The table below gives the mean nearest-neighbour distance and Poisson's ratio of 10 crystals that contain gallium, all calculated with PET-MAD-S 1.6 in UPET 0.3.1.

| crystal | structure | mean nearest-neighbour distance (Å) | Poisson's ratio |
|---|---|---|---|
| GaIn3Sb3As | Amm2 | 2.6544 | 0.2921 |
| AlGaBi2 | P-4m2 | 2.7554 | 0.2716 |
| AlGaSe3 | C2/m | 2.4338 | 0.2798 |
| Mg2GaAgSe4 | Pmn2_1 | 2.4819 | 0.3420 |
| Al3GaB2P6 | Cm | 2.1474 | 0.2184 |
| GaP | R-3m | 2.2908 | 0.2311 |
| AlGaW2B2 | C2/m | 2.1622 | 0.2505 |
| Al3GaIn2P6 | Cm | 2.3962 | 0.2698 |
| Al2GaAs3 | P3m1 | 2.4559 | 0.2522 |
| AlGaBiSb | Pmm2 | 2.6984 | 0.2672 |

The table suggests that the Poisson's ratio tends to be higher in crystals whose mean nearest-neighbour distance is larger, at least as a rule. The trend breaks down for AlGaBi2 and Mg2GaAgSe4. Although AlGaBi2 has the larger mean nearest-neighbour distance of the two (2.7554 Å and 2.4819 Å), its Poisson's ratio is lower than that of Mg2GaAgSe4 (0.2716 and 0.3420).